Using SIESTA 5.4.2 at the LDA+U level, I obtained the effective hole mass and band gap for 12 crystals that contain tin, as tabulated below.

```
crystal     structure  hole mass (mₑ)  band gap (eV)
Si3SnO8          Immm            1.32          3.535
Mg2TiSnO6          R3            1.77          3.209
SrCaTiSnO6       Pmmm            1.08          2.947
TiSnPb2O6       Fm-3m            0.52          2.556
HfTiSn2O8         P-1            1.70          2.245
ZrTiSnPbO6        R3m            0.63          2.232
TiSnPb2O6        Amm2            0.55          2.064
Ti2SnPb3O9       P4mm            0.60          1.971
TiGeSn2O8        Cmm2            1.54          1.880
ZrGeSn2O8        Cmm2            1.61          1.638
SnSiO4           Pmmm            1.60          1.607
HfGeSn2O8        Cmm2            1.59          1.599
```

The band gap does not follow the effective hole mass in any clear way here.